The table lists the minimum direct gaps of 12 crystals that contain oxygen, calculated with PBE+D3(BJ) in Quantum ESPRESSO 7.5. The calculations used structures relaxed at the PBEsol level. Mean atomic mass is determined by the formula and was not computed.

```
crystal            mean atomic mass (u)  minimum direct gap (eV)
AlInO3 (P6_3/mmc)                  38.0                      2.7
LaAlO3 (R-3c)                      42.8                      4.1
SiO2 (P4_12_12)                    20.0                      5.6
SnSiO4 (P2_1)                      35.1                      2.7
RbCdH2I3O (Cc)                     74.6                      2.7
Mg5ZnO6 (Cm)                       23.6                      3.0
AlBiO4 (I-4)                       50.0                      2.0
Al2O3 (Pbcn)                       20.4                      5.5
CaZnO2 (C2/m)                      34.4                      3.0
RbNaO (P4/nmm)                     41.5                      1.0
Bi2O3 (P-42_1c)                    93.2                      1.4
SrCa3O4 (R-3m)                     34.0                      3.8
```

Among the listed crystals, minimum direct gap is largest for SiO2 (5.6 eV) and smallest for RbNaO (1.0 eV). In most cases the mean atomic mass is lower where the minimum direct gap is larger. For LaAlO3 and SnSiO4 the trend does not hold: LaAlO3 has the larger minimum direct gap (4.1 eV, 2.7 eV for SnSiO4), and its mean atomic mass of 42.8 u is higher than the 35.1 u of SnSiO4.